### Summary of band gap, ionisation energy and electron affinity across films with (11-20) faces

You'll find 8 films with (11-20) faces listed below together with their band gap, ionisation energy and electron affinity, each calculated with rSCAN using GPAW. The structures had already been relaxed with PBE before any of these calculations.

```
crystal	crystal structure	film	band gap (eV)	ionisation energy (eV)	electron affinity (eV)
ZnCdSe2(11-20)	R3m	4.2 Å	2.446	6.1	3.70
AlP(11-20)	wurtzite	11.7 Å	2.195	6.1	3.90
AlB2SbP2(11-20)	P3m1	3.6 Å	1.475	5.6	4.10
Ga3AsP2(11-20)	P3m1	7.9 Å	1.476	5.6	4.09
Al3SbAsP(11-20)	P3m1	8.2 Å	1.179	5.4	4.25
AlGa2SbP2(11-20)	P3m1	8.1 Å	1.209	5.3	4.13
AlGaSbP(11-20)	R3m	8.3 Å	1.221	5.3	4.09
GaAlSb2(11-20)	R3m	11.0 Å	0.819	5.0	4.15
```

On the whole, crystals with a larger band gap have a smaller electron affinity, though not without exceptions. There are exceptions, such as AlB2SbP2(11-20) compared with AlGaSbP(11-20). The band gap is larger for AlB2SbP2(11-20), at 1.475 eV rather than 1.221 eV, and yet the electron affinity is larger, at 4.10 eV rather than 4.09 eV. If you take the 5 crystals that contain antimony, their mean electron affinity comes to 4.14 eV, against 3.90 eV for the remainder.